Below are calculated values of the formation energy, elastic constant C33, longitudinal speed of sound and volume per atom for 10 crystals of space group P4/mmm. The method throughout was r2SCAN, run in VASP 6.6.1.

| crystal | formation energy (eV/atom) | C33 (GPa) | longitudinal speed of sound (km/s) | volume per atom (Å³) |
|---|---|---|---|---|
| Pb2TeS | -0.50 | 123 | 3.38 | 31.10 |
| Mg4GeSn | -0.27 | 105 | 5.61 | 23.64 |
| La2PN | -1.41 | 193 | 5.45 | 23.60 |
| CuPbPF | -0.67 | 319 | 3.94 | 18.85 |
| MnGa2 | -0.16 | 275 | 5.06 | 16.30 |
| SrAuO2 | -1.62 | 135 | 4.52 | 15.17 |
| ZrTiC2 | -0.95 | 495 | 9.04 | 11.73 |
| ZrMoC2 | -0.45 | 619 | 8.35 | 11.58 |
| ZrCrN2 | -1.36 | 484 | 8.24 | 10.94 |
| NbMoC2 | -0.30 | 668 | 8.48 | 10.81 |

Where the volume per atom is larger, the elastic constant C33 is mostly lower, though not in every case. Compare CuPbPF and SrAuO2. Although CuPbPF has the larger volume per atom (18.85 Å³, with 15.17 Å³ for SrAuO2), its elastic constant C33 is higher, at 319 GPa against 135 GPa.